The density and mean nearest-neighbour distance given here for 10 crystals that contain rhodium are computed values. They come from r2SCAN calculations carried out with GPAW 26.7.0.

\begin{tabular}{lrrr}
\hline
crystal & structure & density (g/cm³) & mean nearest-neighbour distance (Å) \\
\hline
CuRhO2 & R-3m & 6.93 & 1.8930 \\
CeRh3B & Pm-3m & 10.14 & 2.2858 \\
Cu7Rh & P-6m2 & 8.64 & 2.3694 \\
Al4Ni2Rh & R-3m & 5.75 & 2.4414 \\
Al6CoRhRu4 & P4mm & 7.72 & 2.5604 \\
Hf3Rh3SiGe2 & P-6 & 11.60 & 2.5680 \\
GaRh & CsCl type & 10.52 & 2.6063 \\
TaCo2Rh & P4/mmm & 13.07 & 2.6174 \\
TiZnRh2 & Heusler & 9.49 & 2.6269 \\
RhRu2 & Cmcm & 12.36 & 2.6532 \\
\hline
\end{tabular}

- The mean nearest-neighbour distance of RhRu2 is the largest in this set, at 2.6532 Å. At the other end, CuRhO2 has a mean nearest-neighbour distance of 1.8930 Å.
- The mean nearest-neighbour distance generally increases with the density. This holds for most, though not necessarily all, of the crystals.
- Compare CeRh3B with Al6CoRhRu4. The density is 10.14 g/cm³ for CeRh3B and 7.72 g/cm³ for Al6CoRhRu4. The mean nearest-neighbour distance, however, is 2.2858 Å for CeRh3B and 2.5604 Å for Al6CoRhRu4, so that of CeRh3B is smaller.
- Hf3Rh3SiGe2 and TiZnRh2 likewise depart from the tendency. Of the two, Hf3Rh3SiGe2 has the higher density (11.60 g/cm³ against 9.49 g/cm³). Its mean nearest-neighbour distance (2.5680 Å) is still smaller than that of TiZnRh2 (2.6269 Å).